# Mean nearest-neighbour distance, band gap, ionisation energy and surface energy computed for films that contain indium

For 10 films that contain indium we compute the mean nearest-neighbour distance, band gap, ionisation energy and surface energy with r2SCAN, using VASP, and collect the results in the table below.

| crystal | crystal structure | film | mean nearest-neighbour distance (Å) | band gap (eV) | ionisation energy (eV) | surface energy (J/m²) |
|---|---|---|---|---|---|---|
| YSc2InN4(100) | I4/mmm | 9.3 Å | 2.2378 | 1.38 | 3.8 | 1.1 |
| GaIn2SbAs2(010) | Imm2 | 6.4 Å | 2.5692 | 0.48 | 4.7 | 0.6 |
| InAs(110) | zinc blende | 4.3 Å | 2.5889 | 1.85 | 5.3 | 0.5 |
| InN(11-20) | wurtzite | 5.4 Å | 2.0965 | 0.56 | 5.3 | 1.6 |
| InAlN2(11-20) | P3m1 | 8.3 Å | 1.9427 | 1.11 | 5.4 | 1.5 |
| InI(100) | Cmcm | 9.5 Å | 3.1922 | 2.04 | 5.4 | 0.1 |
| GaInP2(11-20) | P3m1 | 8.0 Å | 2.3793 | 1.97 | 5.6 | 0.6 |
| InP(11-20) | wurtzite | 6.2 Å | 2.5253 | 1.56 | 5.7 | 0.7 |
| AlIn2P2N(11-20) | P3m1 | 3.8 Å | 2.1784 | 2.14 | 5.8 | 0.6 |
| LiInSi2O6(001) | C2/c | 10.1 Å | 1.6817 | 2.23 | 6.2 | 1.5 |

For the band gap, LiInSi2O6(001) marks the upper end of the table at 2.23 eV, and GaIn2SbAs2(010) marks the lower end at 0.48 eV. The table shows a general tendency for the band gap to rise as the ionisation energy rises. InP(11-20) and InI(100) depart from the trend. With an ionisation energy of 5.7 eV, InP(11-20) exceeds InI(100) (5.4 eV), yet the band gap of InP(11-20), 1.56 eV, is smaller than that of InI(100), 2.04 eV. A comparison of InN(11-20) with YSc2InN4(100) gives one more exception. The ionisation energy is higher for InN(11-20) (5.3 eV) than for YSc2InN4(100) (3.8 eV), but the band gap is smaller for InN(11-20) (0.56 eV) than for YSc2InN4(100) (1.38 eV).